Calculated volume per atom and density for 12 crystals that contain aluminium (PBEsol, VASP). The mean atomic mass needs no calculation beyond the formula.

```json
[
  {"crystal": "InAlSb2 (Ima2)", "volume per atom (Å³)": 31.85, "mean atomic mass (u)": 96.33, "density (g/cm³)": 5.02},
  {"crystal": "YAl2Ga2InSb6 (Cm)", "volume per atom (Å³)": 31.58, "mean atomic mass (u)": 93.97, "density (g/cm³)": 4.94},
  {"crystal": "AlGa3Bi3As (Pmm2)", "volume per atom (Å³)": 29.30, "mean atomic mass (u)": 117.25, "density (g/cm³)": 6.65},
  {"crystal": "YAl2InAs4 (P4/mmm)", "volume per atom (Å³)": 21.06, "mean atomic mass (u)": 69.67, "density (g/cm³)": 5.49},
  {"crystal": "Al2GaInS6 (Cm)", "volume per atom (Å³)": 19.86, "mean atomic mass (u)": 43.09, "density (g/cm³)": 3.60},
  {"crystal": "Al6CoRu3 (P3m1)", "volume per atom (Å³)": 14.80, "mean atomic mass (u)": 52.40, "density (g/cm³)": 5.88},
  {"crystal": "AlGa3PN3 (Pm)", "volume per atom (Å³)": 13.16, "mean atomic mass (u)": 38.64, "density (g/cm³)": 4.87},
  {"crystal": "Al4Ni5Cu3 (P3m1)", "volume per atom (Å³)": 11.56, "mean atomic mass (u)": 49.34, "density (g/cm³)": 7.09},
  {"crystal": "Al3Ga5N8 (P1)", "volume per atom (Å³)": 11.02, "mean atomic mass (u)": 33.85, "density (g/cm³)": 5.10},
  {"crystal": "Al3Ga4N7 (R3m)", "volume per atom (Å³)": 10.99, "mean atomic mass (u)": 32.71, "density (g/cm³)": 4.94},
  {"crystal": "Sc3AlN4 (P2_1/m)", "volume per atom (Å³)": 10.50, "mean atomic mass (u)": 27.23, "density (g/cm³)": 4.31},
  {"crystal": "AlWO4 (Cmmm)", "volume per atom (Å³)": 9.94, "mean atomic mass (u)": 45.80, "density (g/cm³)": 7.65}
]
```

Where the mean atomic mass is higher, the volume per atom tends to be larger as well. The trend fails for AlWO4 and Al3Ga5N8. Although the mean atomic mass of AlWO4 is higher (45.80 u, against 33.85 u), its volume per atom is smaller, at 9.94 Å³ against 11.02 Å³.

Al4Ni5Cu3 and Al2GaInS6 likewise break the pattern. Although the mean atomic mass of Al4Ni5Cu3 is higher (49.34 u against 43.09 u), its volume per atom is smaller (11.56 Å³ against 19.86 Å³). Range of volume per atom: from 9.94 Å³ for AlWO4 up to 31.85 Å³ for InAlSb2.